Using PBEsol in SIESTA, the density, mean nearest-neighbour distance and effective hole mass were calculated for 13 crystals of three elements, and these values make up the table below.

```
crystal   structure  density (g/cm³)  mean nearest-neighbour distance (Å)  hole mass (mₑ)
Ga2HgS4        Ama2            5.022                                 2.32             0.4
CaSiAs2       I-42d            3.815                                 2.50             0.3
SnPbO3         P4mm            8.796                                 2.15             1.7
Al4SbAs3         Cm            3.823                                 2.49             0.3
GaIn3P4       P-43m            4.570                                 2.46             0.1
ZnCd4Se5      I-4m2            5.667                                 2.57             0.2
Al6P5N         P31m            2.470                                 2.18             0.4
ZrSi3O8        P2/m            4.633                                 1.82             1.7
MgCd3O4      Cmc2_1            5.856                                 2.09             0.4
Ti3SiC4       P-43m            3.682                                 1.97             1.3
Al5As3P2        R3m            3.162                                 2.41             0.3
HgPbSe2        P3m1            6.945                                 2.74             0.5
Ge2SiN4      P2_1/m            4.572                                 1.79             1.4
```

With a mean nearest-neighbour distance of 2.15 Å, SnPbO3 is very close to Al6P5N at 2.18 Å, yet the effective hole mass of SnPbO3 is 1.7 mₑ compared with 0.4 mₑ for Al6P5N. In most cases, the crystals with a larger mean nearest-neighbour distance are the ones whose effective hole mass is smaller, so the two properties tend to change in opposite directions.

Not all crystals fit this pattern, as the case of HgPbSe2 and Al5As3P2 shows: the mean nearest-neighbour distance of HgPbSe2 is larger (2.74 Å against 2.41 Å), while its effective hole mass is larger (0.5 mₑ against 0.3 mₑ). A mean effective hole mass of 1.3 mₑ is found for the 3 crystals that contain oxygen, against 0.5 mₑ for all the others.